Scope: 16 point defects in crystals that contain hafnium. Quantities: change in volume per atom and distance to the site's neighbours. All were calculated with SevenNet-0+D3(BJ) in SevenNet.

```json
[
  {"crystal": "Hf4TeSe7", "crystal structure": "Pm", "defect": "14.3% Bi", "change in volume (%)": 7.0, "mean distance to neighbours (Å)": 3.05},
  {"crystal": "ZrHf3Se8", "crystal structure": "P-3m1", "defect": "4.17% I", "change in volume (%)": 1.4, "mean distance to neighbours (Å)": 2.94},
  {"crystal": "Hf2SnS6", "crystal structure": "P-3m1", "defect": "Br-doped, cell of 36 atoms", "change in volume (%)": 0.2, "mean distance to neighbours (Å)": 2.73},
  {"crystal": "HfS2", "crystal structure": "CdI2 type", "defect": "Se-doped, cell of 27 atoms", "change in volume (%)": 0.6, "mean distance to neighbours (Å)": 2.67},
  {"crystal": "Hf2SeS3", "crystal structure": "P3m1", "defect": "P-doped, cell of 24 atoms", "change in volume (%)": -0.1, "mean distance to neighbours (Å)": 2.58},
  {"crystal": "Hf2SnSe6", "crystal structure": "P-3m1", "defect": "P-doped, cell of 36 atoms", "change in volume (%)": -1.5, "mean distance to neighbours (Å)": 2.57},
  {"crystal": "HfSeS", "crystal structure": "P3m1", "defect": "Ga-doped, cell of 24 atoms", "change in volume (%)": -0.6, "mean distance to neighbours (Å)": 2.56},
  {"crystal": "HfSe2", "crystal structure": "CdI2 type", "defect": "S-doped, cell of 27 atoms", "change in volume (%)": -0.5, "mean distance to neighbours (Å)": 2.54},
  {"crystal": "ZrHfS4", "crystal structure": "C2/m", "defect": "Nb-doped, cell of 36 atoms", "change in volume (%)": -1.4, "mean distance to neighbours (Å)": 2.48},
  {"crystal": "Zr2HfTiO8", "crystal structure": "P-42m", "defect": "La-doped, cell of 24 atoms", "change in volume (%)": 8.2, "mean distance to neighbours (Å)": 2.46},
  {"crystal": "Hf3SeS5", "crystal structure": "P3m1", "defect": "V-doped, cell of 36 atoms", "change in volume (%)": -1.8, "mean distance to neighbours (Å)": 2.43},
  {"crystal": "Hf3N4", "crystal structure": "I-43d", "defect": "Y-doped, cell of 28 atoms", "change in volume (%)": 1.9, "mean distance to neighbours (Å)": 2.40},
  {"crystal": "HfTiPb2O6", "crystal structure": "Pmm2", "defect": "La-doped, cell of 40 atoms", "change in volume (%)": 7.2, "mean distance to neighbours (Å)": 2.38},
  {"crystal": "Zr3HfO8", "crystal structure": "P-4m2", "defect": "16.7% La", "change in volume (%)": 6.2, "mean distance to neighbours (Å)": 2.36},
  {"crystal": "ZrHf2Se4S2", "crystal structure": "Cm", "defect": "N-doped, cell of 27 atoms", "change in volume (%)": -0.1, "mean distance to neighbours (Å)": 2.06},
  {"crystal": "HfZn2O4", "crystal structure": "spinel", "defect": "N-doped, cell of 28 atoms", "change in volume (%)": 0.3, "mean distance to neighbours (Å)": 2.05}
]
```

The change in volume per atom ranges from -1.8 % for V-doped Hf3SeS5 to 8.2 % for La-doped Zr2HfTiO8. There is no clear trend between the change in volume per atom and the distance to the site's neighbours here. Grouped by whether they contain oxygen: mean change in volume per atom is 5.5 % for the 4 that do and 0.4 % for those that do not.